Below are the distance to the site's neighbours, change in volume per atom and substitution energy of 9 gallium-doped crystals. The values come from PBEsol calculations done in GPAW, not from measurement.

| crystal | crystal structure | defect | mean distance to neighbours (Å) | change in volume (%) | substitution energy (eV) |
|---|---|---|---|---|---|
| CsGeBr3 | R3m | Ga-doped, cell of 35 atoms | 2.740 | -1.446 | 0.0 |
| Al7Co | P2/m | Ga-doped, cell of 32 atoms | 2.847 | 0.113 | 0.0 |
| SiGe2 | C2/m | Ga-doped, +0.5% biaxial strain in the (001) plane, cell of 36 atoms | 2.433 | -0.063 | 0.2 |
| Si3Ge5 | Pmm2 | Ga-doped, cell of 32 atoms | 2.435 | 0.009 | 0.1 |
| RuSi | CsCl type | Ga-doped, cell of 32 atoms | 2.567 | 0.274 | 0.3 |
| SiGe2Sn | R3m | Ga-doped, cell of 32 atoms | 2.480 | -1.651 | -0.2 |
| SiGe7 | Amm2 | Ga-doped, cell of 32 atoms | 2.454 | -0.102 | 0.1 |
| Li | hcp | Ga-doped, cell of 72 atoms | 2.900 | -1.627 | -0.7 |
| LiSb | P4/mmm | Ga-doped, cell of 32 atoms | 3.124 | 1.052 | 1.4 |

- The largest distance to the site's neighbours belongs to Ga-doped LiSb, at 3.124 Å. The smallest belongs to Ga-doped SiGe2, at 2.433 Å.
- The change in volume per atom does not follow the distance to the site's neighbours in any clear way in this set.
- The distance to the site's neighbours barely separates Ga-doped SiGe2Sn and Ga-doped SiGe7, at 2.480 Å and 2.454 Å. The change in volume per atom does: -1.651 % against -0.102 %.

The defects are neutral, and their energies are for atoms exchanged with the pure elements.